For 18 crystals that contain oxygen, we calculated the elastic constant C44 and maximum zone-centre phonon frequency without LO shift. The calculations used MACE-MPA-0+D3(BJ) and were carried out in MACE.

```
crystal	C44 (GPa)	max. phonon at Γ, no LO shift (cm⁻¹)
BaSr2Hf3O9 (P-3m1)	110.5	810.9
SrZrAl2O6 (P4/mmm)	141.7	843.6
ZrGeO4 (I-4m2)	45.3	696.7
YInCO (P6_3mc)	40.7	452.2
Zr4BiSb3O14 (R-3m)	75.1	740.5
LaGaIn2O6 (R3)	50.5	608.7
SnSiO4 (I4_1md)	107.8	865.5
La2AlGaO6 (R-3)	91.6	712.8
Y2GaInO6 (P-6m2)	84.9	700.5
K8SeO3 (Pm-3m)	3.2	244.8
TiCd2SiO6 (Fm-3m)	111.1	869.0
K3TaSb2O9 (P-3m1)	123.0	838.7
Ba2ZrPbO6 (Fm-3m)	63.0	729.6
Ti2AlCuO6 (R3)	68.0	695.1
La2TiBiO6 (R3)	37.3	633.3
ScInO3 (R32)	70.8	606.1
Sr2ScNbO6 (Fm-3m)	78.0	830.3
LaLuAl2O6 (P-3m1)	123.8	843.4
```

- Look down the table, and a pattern appears. A higher elastic constant C44 generally goes with a higher maximum zone-centre phonon frequency without LO shift.
- Compare ScInO3 with ZrGeO4. The elastic constant C44 is 70.8 GPa for ScInO3 and 45.3 GPa for ZrGeO4. The maximum zone-centre phonon frequency without LO shift is 606.1 cm⁻¹ for ScInO3 and 696.7 cm⁻¹ for ZrGeO4. So ScInO3 has the higher elastic constant C44 but the lower maximum zone-centre phonon frequency without LO shift.
- K3TaSb2O9 and SnSiO4 likewise do not fit. The elastic constant C44 of K3TaSb2O9 (123.0 GPa) is higher than that of SnSiO4 (107.8 GPa). The maximum zone-centre phonon frequency without LO shift of K3TaSb2O9 (838.7 cm⁻¹) is nevertheless lower than that of SnSiO4 (865.5 cm⁻¹).
- Of all the crystals here, TiCd2SiO6 has the highest maximum zone-centre phonon frequency without LO shift, at 869.0 cm⁻¹. K8SeO3 has the lowest, at 244.8 cm⁻¹.
- Crystals that contain indium number 4 here. They have a mean maximum zone-centre phonon frequency without LO shift of 591.9 cm⁻¹, while the others have one of 739.6 cm⁻¹.

Not all of these crystals are known to be makeable. Calculations of this kind cannot settle that, and some exist only on paper.